The values in this table are calculated mean nearest-neighbour distance and density for 9 crystals that contain rhenium, obtained with PBE+D3(BJ) as implemented in VASP 6.6.1. The mean atomic mass is taken from the formula rather than from the calculations. Whether each of these crystals can be made is not shown by such calculations. Some exist only on paper.

```
crystal     structure  mean nearest-neighbour distance (Å)  mean atomic mass (u)  density (g/cm³)
TiRe2WTe8          Pm                               2.7126                   135             9.32
Re3Se4Cl          P-1                               2.4834                   114             8.66
Re4Te3S5           Pm                               2.4603                   107             9.00
Re2Se3S         P-3m1                               2.4840                   107             9.65
Re2W2Se3S5       P3m1                               2.4471                    95             8.77
Re2SeS3         P-6m2                               2.4169                    91             8.73
ReW2MoS8           Cm                               2.3962                    76             7.27
ReMo3Se2S6         Cm                               2.4129                    69             6.42
ReMo3S8          Pmm2                               2.3921                    61             5.89
```

Of all entries, TiRe2WTe8 has the largest mean nearest-neighbour distance (2.7126 Å) and ReMo3S8 the smallest (2.3921 Å). Where the mean atomic mass is higher, the mean nearest-neighbour distance is mostly larger too. Compare Re3Se4Cl and Re2Se3S: the mean atomic mass is 114 u for Re3Se4Cl and 107 u for Re2Se3S, while the mean nearest-neighbour distance is 2.4834 Å and 2.4840 Å. So the crystal with the higher mean atomic mass here has the smaller mean nearest-neighbour distance.